Using the unnamed code with HSE06, we computed the maximum zone-centre phonon frequency without LO shift and formation energy for a set of 11 crystals of space group P4/mmm that contain rhodium, listed in the table that follows.

```
crystal   max. phonon at Γ, no LO shift (cm⁻¹)  formation energy (eV/atom)
Al3Rh2Ru                                 404.7                     -1.2384
NbAl5Rh4                                 417.3                     -1.1632
Al2CuRh3                                 383.7                     -0.9357
Al4Ni3Rh                                 400.2                     -0.8524
NbRhIr2                                  220.2                     -0.7630
TiAl5Rh                                  362.4                     -0.6635
GaRh5P                                   355.9                     -0.6252
In2Rh                                    208.8                     -0.5028
NbNi2Rh                                  248.4                     -0.3903
Rh2WMo                                   229.0                     -0.2245
NbCo2Rh                                  279.9                     -0.0015
```

At the top of the range, the maximum zone-centre phonon frequency without LO shift of NbAl5Rh4 is highest, at 417.3 cm⁻¹. At the bottom sits In2Rh, with 208.8 cm⁻¹. As a rule, though not without exceptions, a crystal with a higher maximum zone-centre phonon frequency without LO shift in this table has a lower formation energy. An exception to this trend shows up with NbCo2Rh and NbRhIr2. Although NbCo2Rh has the higher maximum zone-centre phonon frequency without LO shift of the two (279.9 cm⁻¹ against 220.2 cm⁻¹), its formation energy is higher, at -0.0015 eV/atom against -0.7630 eV/atom. The mean maximum zone-centre phonon frequency without LO shift is 393.7 cm⁻¹ among the 5 crystals that contain aluminium and 257.0 cm⁻¹ among the rest.